Below are 10 point defects in crystals that contain scandium. Their maximum atomic spin moment and gap between filled and empty levels were calculated using r2SCAN as implemented in VASP.

| crystal | crystal structure | defect | max. spin moment of an atom (μB) | gap between filled and empty levels (eV) |
|---|---|---|---|---|
| Sc2SiGeO7 | Cm | 7.14% N | 0.58 | 1.46 |
| ScAl2InO6 | R3 | Al vacancy (site 1 of 2), cell of 39 atoms | 0.51 | 0.45 |
| ScAlN2 | Cm | Sc vacancy (site 2 of 3), cell of 35 atoms | 0.41 | 0.00 |
| ScAl2Ga3N6 | Cm | 8.33% C | 0.39 | 1.04 |
| Sc5Al3N8 | P-6m2 | 4.17% C | 0.35 | 0.43 |
| YScTa2O8 | P2 | H interstitial, cell of 25 atoms | 0.33 | 0.65 |
| Y2Sc2InN5 | R3m | Si-doped, cell of 30 atoms | 0.20 | 0.00 |
| ScAsO4 | I4_1/amd | 25% Si | 0.20 | 0.00 |
| Sc2TaNbO8 | P2 | Cd-doped, cell of 24 atoms | 0.14 | 0.00 |
| Sc3AlN4 | R-3m | Hg-doped, cell of 32 atoms | 0.12 | 0.00 |

The maximum atomic spin moment generally follows the gap between filled and empty levels: where one is larger, the other is usually larger. Not every pair fits. The H interstitial in YScTa2O8 has a gap between filled and empty levels of 0.65 eV and the Sc vacancy in ScAlN2 one of 0.00 eV, yet the maximum atomic spin moment of the H interstitial in YScTa2O8 (0.33 μB) is smaller than that of the Sc vacancy in ScAlN2 (0.41 μB).